# Calculated density and mean nearest-neighbour distance for crystals that contain antimony

Calculated density and mean nearest-neighbour distance for 8 crystals that contain antimony are tabulated here. Method: r2SCAN+SOC, program: VASP.

| crystal | structure | density (g/cm³) | mean nearest-neighbour distance (Å) |
|---|---|---|---|
| InSb | zinc blende | 5.57 | 2.84 |
| In5Sb3As2 | I-4m2 | 5.57 | 2.74 |
| GaSb | zinc blende | 5.51 | 2.66 |
| AlIn5Sb6 | Cm | 5.39 | 2.78 |
| AlIn2Sb2As | Pm | 5.15 | 2.64 |
| AlSb | zinc blende | 4.18 | 2.68 |
| NaSbF6 | Fm-3m | 3.04 | 1.94 |
| KSbF6 | Fm-3m | 2.50 | 1.98 |

Going down the group in AlSb 4.18 g/cm³, GaSb 5.51 g/cm³, InSb 5.57 g/cm³, the density goes up at each step. As a rule, though not without exceptions, a crystal with a larger mean nearest-neighbour distance also has a higher density. AlIn5Sb6 and In5Sb3As2 run against this: AlIn5Sb6 has the larger mean nearest-neighbour distance (2.78 Å against 2.74 Å), yet its density is lower, 5.39 g/cm³ against 5.57 g/cm³.